## Outward shift of the neighbours, maximum shift of a host atom and defect formation energy across point defects in crystals that contain lead

I ran PBEsol calculations in the unnamed plane-wave code for 11 point defects in crystals that contain lead, and the table collects their outward shift of the neighbours, maximum shift of a host atom and defect formation energy.

| crystal | crystal structure | defect | mean outward shift of neighbours (Å) | max. shift of a host atom (Å) | defect formation energy (eV) |
|---|---|---|---|---|---|
| ZnPdRuPb | P4mm | Zn-on-Pb antisite, cell of 32 atoms | -0.063 | 0.12 | -0.786 |
| Sn4Pb2Se3S3 | Pm | Sn-on-Pb antisite (next to 4 S and 2 Se), cell of 24 atoms | -0.051 | 0.10 | 0.164 |
| SnPbSe2 | R-3m | Pb-on-Sn antisite, cell of 28 atoms | 0.047 | 0.05 | -0.183 |
| SnPb6Se6S | R3m | Pb vacancy (site 3 of 6), cell of 41 atoms | 0.050 | 0.13 | 1.873 |
| TiSnPb2O6 | P4mm | Sn-on-Ti antisite, cell of 40 atoms | 0.093 | 0.14 | 4.870 |
| ZrTi2Pb3O9 | Cm | Pb-on-Ti antisite (5-fold site), cell of 30 atoms | 0.160 | 0.40 | 7.646 |
| SnPbB2O6 | R-3 | B vacancy, cell of 39 atoms | 0.169 | 0.61 | 9.857 |
| PbTiO3 | P4mm | O vacancy (next to 2 Ti), +2% biaxial strain in the (001) plane, cell of 39 atoms | 0.170 | 0.17 | 4.757 |
| Ge7Pb | Pmm2 | Pb-on-Ge antisite (site 4 of 5), cell of 32 atoms | 0.178 | 0.20 | 0.828 |
| MoPbO4 | I4_1/a | O vacancy, cell of 23 atoms | 0.200 | 0.85 | 5.245 |
| Si3Ge6SnPb2 | P31m | Pb-on-Si antisite (next to 3 Ge and 1 Pb), cell of 36 atoms | 0.223 | 0.28 | 0.186 |

On the whole, maximum shift of a host atom rises with outward shift of the neighbours in this table, with some exceptions. The Pb-on-Sn antisite in SnPbSe2 does not fit the trend. Compared with the Zn-on-Pb antisite in ZnPdRuPb, its outward shift of the neighbours is larger (0.047 Å against -0.063 Å), while its maximum shift of a host atom is smaller (0.05 Å against 0.12 Å). I also found the O vacancy in PbTiO3 and the Pb-on-Ti antisite in ZrTi2Pb3O9 going against it. With 0.170 Å against 0.160 Å, the O vacancy in PbTiO3 has a larger outward shift of the neighbours than the Pb-on-Ti antisite in ZrTi2Pb3O9, while its maximum shift of a host atom of 0.17 Å is smaller than that of the Pb-on-Ti antisite in ZrTi2Pb3O9, which is 0.40 Å. The largest outward shift of the neighbours in the table belongs to the Pb-on-Si antisite in Si3Ge6SnPb2 (0.223 Å), the smallest to the Zn-on-Pb antisite in ZnPdRuPb (-0.063 Å). The outward shift of the neighbours hardly separates the B vacancy in SnPbB2O6 (0.169 Å) from the O vacancy in PbTiO3 (0.170 Å). The maximum shift of a host atom does: 0.61 Å against 0.17 Å.

The defect energies assume neutral defects and atoms taken from or given to the pure elements.